How crystals of space group C2/m that contain oxygen compare in effective hole mass and band gap

VASP calculations at the rSCAN level supplied the effective hole mass and band gap of the 9 crystals of space group C2/m that contain oxygen collected here. The structures themselves come from an earlier relaxation with r2SCAN.

| crystal | hole mass (mₑ) | band gap (eV) |
|---|---|---|
| TlCu7O4 | 0.5 | 0.820 |
| Cu7AgO4 | 0.7 | 0.677 |
| NaCu7O4 | 0.9 | 1.057 |
| InCu7O4 | 1.5 | 0.533 |
| LaScO3 | 1.7 | 3.407 |
| Na2TaO3 | 1.8 | 0.982 |
| MgTiO3 | 2.3 | 3.149 |
| HfGeO4 | 2.3 | 4.224 |
| ScTaO4 | 7.0 | 4.086 |

Sorting the table by effective hole mass reveals a broad trend: crystals with a larger effective hole mass mostly have a larger band gap too. One pair that goes against it is InCu7O4 and TlCu7O4. Although InCu7O4 has the larger effective hole mass, 1.5 mₑ compared with 0.5 mₑ, its band gap of 0.533 eV is smaller than the 0.820 eV of TlCu7O4. A mean band gap of 0.772 eV for the 4 crystals that contain copper stands against 3.170 eV for all the others. At the top stands HfGeO4, whose band gap of 4.224 eV is the largest in the table. At the other end lies InCu7O4, at 0.533 eV.